### Films that contain magnesium: ionisation energy, electron affinity and band gap

This table holds calculated ionisation energy, electron affinity and band gap of 6 films that contain magnesium. Method: vdW-DF-cx, program: SIESTA 5.4.2. The structures used here are PBE relaxations.

| crystal | crystal structure | film | ionisation energy (eV) | electron affinity (eV) | band gap (eV) |
|---|---|---|---|---|---|
| KMgSb(100) | P4/nmm | 4.8 Å | 2.8 | 1.4 | 1.45 |
| MgTe(10-10) | P6_3mc | 4.0 Å | 5.6 | 2.7 | 2.92 |
| Ca2MgZn3Sb4(10-11) | – | 14 Å, Mg at the surface | 3.3 | 2.8 | 0.56 |
| MgZn2Te3(11-20) | P3m1 | 8.9 Å | 5.4 | 3.3 | 2.18 |
| Mg4ZnS5(100) | C2/m | 10.6 Å | 4.8 | 3.5 | 1.28 |
| MgZn4CdO6(010) | Cm | 5.0 Å | 6.4 | 4.4 | 1.95 |

The ionisation energy is highest for MgZn4CdO6(010), at 6.4 eV, and lowest for KMgSb(100), at 2.8 eV. Crystals with a higher ionisation energy mostly have a larger band gap as well. An exception: Ca2MgZn3Sb4(10-11) has a higher ionisation energy than KMgSb(100) (3.3 eV against 2.8 eV), while its band gap is smaller (0.56 eV against 1.45 eV).